Shear modulus and density of selected crystals of space group P4/nmm

The table lists the shear modulus and density of 7 crystals of space group P4/nmm, calculated with r2SCAN in VASP 6.6.1.

| crystal | shear modulus (GPa) | density (g/cm³) |
|---|---|---|
| ThSbTe | 35.87 | 8.80 |
| SrMgSi | 34.48 | 3.00 |
| ThBiTe | 29.96 | 9.98 |
| KCdBi | 11.36 | 5.88 |
| KMgBi | 14.30 | 4.49 |
| MoO3 | 75.70 | 4.22 |
| ThNCl | 44.74 | 7.98 |

No clear link between the shear modulus and the density can be seen here. The extremes of density are ThBiTe with 9.98 g/cm³ and SrMgSi with 3.00 g/cm³.